**Worked example: maximum atomic spin moment and maximum gap near the Fermi level of point defects in crystals that contain oxygen**

The table below lists the maximum atomic spin moment and maximum gap near the Fermi level of 13 point defects in crystals that contain oxygen, all calculated with revPBE+D3(BJ) in CP2K. Before these calculations, the structures were relaxed with a different method, PBEsol.

```
crystal	crystal structure	defect	max. spin moment of an atom (μB)	max. gap near the Fermi level (eV)
Si3SnO8	Cmmm	As-doped, cell of 48 atoms	1.1	1.5
SiGeN2O	Cm	Ge vacancy, cell of 29 atoms	1.1	2.5
Ge2N2O	Cmc2_1	Ge vacancy, cell of 29 atoms	1.0	1.6
SiO2	P4_12_12	Si vacancy, cell of 23 atoms	0.9	3.9
MgSiO3	C2/m	N-doped, cell of 30 atoms	0.9	2.4
In2PO5	P-1	As-doped, cell of 32 atoms	0.7	0.8
Al2SiO5	Pnma	Sn-doped, cell of 32 atoms	0.6	2.0
MgZnSi2O6	R3	F interstitial, cell of 41 atoms	0.6	2.0
Al2GaInO6	R3	Ga vacancy, cell of 39 atoms	0.5	3.2
AlGaO3	R-3	Al interstitial, cell of 41 atoms	0.5	2.6
GeO2	I4_1/amd	Ag-doped, cell of 30 atoms	0.3	1.0
MgZn2O3	I-4m2	Mg vacancy, −2.4% biaxial strain in the (001) plane, cell of 29 atoms	0.3	1.6
SrSnO3	Imma	Sr-on-Sn antisite, cell of 30 atoms	0.2	2.6
```

Looking down the maximum gap near the Fermi level column, the largest value belongs to the Si vacancy in SiO2 (3.9 eV) and the smallest to As-doped In2PO5 (0.8 eV). Knowing the maximum atomic spin moment of a crystal here tells us little about its maximum gap near the Fermi level.